For 7 films with (101) faces, the work function and density of states near the Fermi level given below were calculated with PBEsol in GPAW.

| crystal | crystal structure | film | work function (eV) | DOS within 0.2 eV of the Fermi level (states/eV per atom) |
|---|---|---|---|---|
| TlNi2S2(101) | I4/mmm | 10.7 Å | 4.883 | 0.898 |
| Al2Cu(101) | I4/mcm | 11.3 Å | 4.560 | 0.382 |
| ZnIn2(101) | I4/mcm | 10.5 Å | 4.011 | 0.446 |
| BaCu2AsP(101) | – | 8 Å, P at the surface | 4.361 | 0.358 |
| Ta2Co(101) | I4/mcm | 9.5 Å | 4.382 | 1.045 |
| Pt2Si(101) | I4/mmm | 9.8 Å | 5.017 | 0.283 |
| CaCo2AsP(101) | – | 7 Å, P at the surface | 4.506 | 0.573 |

No consistent trend links the density of states near the Fermi level to the work function here. The smallest work function, 4.011 eV, belongs to ZnIn2(101), and the largest, 5.017 eV, to Pt2Si(101).